## Distance to the site's neighbours and change in volume per atom across point defects in crystals that contain platinum

PET-OMat-S calculations in UPET gave the distance to the site's neighbours and change in volume per atom listed here for 10 point defects in crystals that contain platinum.

| crystal | crystal structure | defect | mean distance to neighbours (Å) | change in volume (%) |
|---|---|---|---|---|
| Pt2Sn3 | P6_3/mmc | 16.7% Ga | 3.006 | -3.305 |
| PdPtSi | I-4m2 | Cu-doped, cell of 24 atoms | 2.462 | -0.501 |
| PdPt2 | I4/mmm | Ga-doped, cell of 27 atoms | 2.766 | -0.290 |
| PdPtS2 | Pmmm | 16.7% P | 2.301 | 0.044 |
| NbAl3Pt2 | Pmc2_1 | 25% Pd | 2.766 | 0.112 |
| InPt5As | P4/mmm | Sn-doped, cell of 28 atoms | 2.874 | 0.114 |
| TiNiPt2Si4 | Pm | 12.5% Al | 2.605 | 0.886 |
| Sr2AgPtAs2 | P-6m2 | Cd-doped, cell of 24 atoms | 2.599 | 0.907 |
| Co3Ni4Pt | P4/mmm | 25% Cu | 2.606 | 1.200 |
| CoCuPt | P3m1 | 11.1% Ag | 2.711 | 1.521 |

Across these crystals, change in volume per atom and distance to the site's neighbours do not follow each other in any clear way. Pt2Sn3 with 16.7% Ga has the largest distance to the site's neighbours in the table, 3.006 Å, and PdPtS2 with 16.7% P the smallest distance to the site's neighbours, 2.301 Å. Of the crystals, 3 contain palladium. Their mean distance to the site's neighbours is 2.510 Å, against 2.738 Å for the others.